Listed in the table are the volume per atom and formation energy of 9 crystals that contain tin, computed with WC using the Quantum ESPRESSO code. The mean atomic mass was not obtained from the calculations but simply worked out from each formula.

```
crystal           structure  volume per atom (Å³)  mean atomic mass (u)  formation energy (eV/atom)
Si3Sn                  P3m1                23.337                  50.7                      0.1378
SiGe4Sn3              P-43m                26.407                  84.3                      0.0536
GeSnS4                  I-4                25.495                  53.3                     −0.3213
AgPd2Sn              P4/mmm                16.530                 109.9                     −0.3471
AuPd2Sn              P4/mmm                16.641                 132.1                     −0.3605
LiMgPtSn              F-43m                16.717                  86.3                     −0.6848
Tl2SnCl6              Fm-3m                26.611                  82.2                     −1.0345
CsTlSnCl6             F-43m                28.604                  74.3                     −1.3040
TiSnO3     cubic perovskite                11.899                  42.9                     −2.2885
```

At one end of the range is CsTlSnCl6, whose volume per atom is largest in the table at 28.604 Å³, and at the other end is TiSnO3, whose volume per atom is smallest, at 11.899 Å³. There is no obvious tendency connecting volume per atom and mean atomic mass in this table, so one cannot be used to guess the other.